The data cover 18 crystals of space group Pnnm. Their formation energy, mean nearest-neighbour distance and density were computed in MACE at the MACE-MPA-0 level. No calculation was needed for the mean atomic mass. The formula determines it.

| crystal | formation energy (eV/atom) | mean nearest-neighbour distance (Å) | density (g/cm³) | mean atomic mass (u) |
|---|---|---|---|---|
| Al2O3 | -3.101 | 1.74 | 2.437 | 20.39 |
| Mg3B2O6 | -2.804 | 1.58 | 2.990 | 17.32 |
| LaAuO2 | -2.171 | 2.13 | 8.755 | 91.97 |
| GaHO2 | -1.700 | 1.41 | 5.344 | 25.68 |
| TaS2 | -0.883 | 2.43 | 6.782 | 81.69 |
| RuSe2 | -0.397 | 2.49 | 7.588 | 86.34 |
| CrB4 | -0.323 | 1.80 | 4.234 | 19.05 |
| CuPdSn2 | -0.281 | 2.69 | 8.403 | 101.85 |
| NiAs2 | -0.259 | 2.38 | 6.942 | 69.51 |
| PdBi2 | -0.226 | 2.78 | 10.629 | 174.79 |
| CoTe2 | -0.220 | 2.58 | 7.993 | 104.71 |
| NiSb2 | -0.211 | 2.57 | 7.741 | 100.74 |
| CoSb2 | -0.174 | 2.54 | 8.084 | 100.82 |
| CoNiSn2 | -0.109 | 2.60 | 8.490 | 88.76 |
| CuAuSn2 | -0.108 | 2.72 | 9.534 | 124.48 |
| FeSb2 | -0.040 | 2.55 | 8.213 | 99.79 |
| Co2C | 0.112 | 1.89 | 7.856 | 43.29 |
| MgGe2B2 | 0.265 | 2.16 | 4.282 | 38.24 |

A higher mean atomic mass tends to go with a higher density. The rule does not hold for every pair. Against the trend, the density of CoTe2 is lower than that of LaAuO2, at 7.993 g/cm³ against 8.755 g/cm³. This holds although the mean atomic mass of CoTe2 is higher, at 104.71 u against 91.97 u. Density is mean atomic mass over volume per atom. CoTe2 has heavier atoms than LaAuO2. Its volume per atom is larger, at 21.75 Å³ against 17.44 Å³. This outweighs the mass, so CoTe2 is less dense.